The table below lists the lattice parameter b and formation energy of 11 crystals of space group P1 that contain sulfur, as calculated with r2SCAN in GPAW 26.7.0.

| crystal | b (Å) | formation energy (eV/atom) |
|---|---|---|
| ZnCu2SnSe3S | 5.63 | −0.5045 |
| Ge2SnS5O | 6.11 | −0.5510 |
| Al4Cu4Te3SeS4 | 5.65 | −0.7036 |
| Ge2SnS4O2 | 5.87 | −0.7526 |
| Al2Cu2TeSeS2 | 5.58 | −0.7549 |
| Al4Cu4TeSe3S4 | 5.51 | −0.8081 |
| ZrZnCu2Se3S | 5.64 | −0.8247 |
| Na6B2Se5S | 6.99 | −0.9940 |
| Ge2SnS2O4 | 5.91 | −1.2110 |
| TiGe2S2O4 | 5.84 | −1.6391 |
| ZrGe2S2O4 | 5.73 | −1.7610 |

If the crystals are sorted by formation energy, the values of lattice parameter b show no recognisable trend.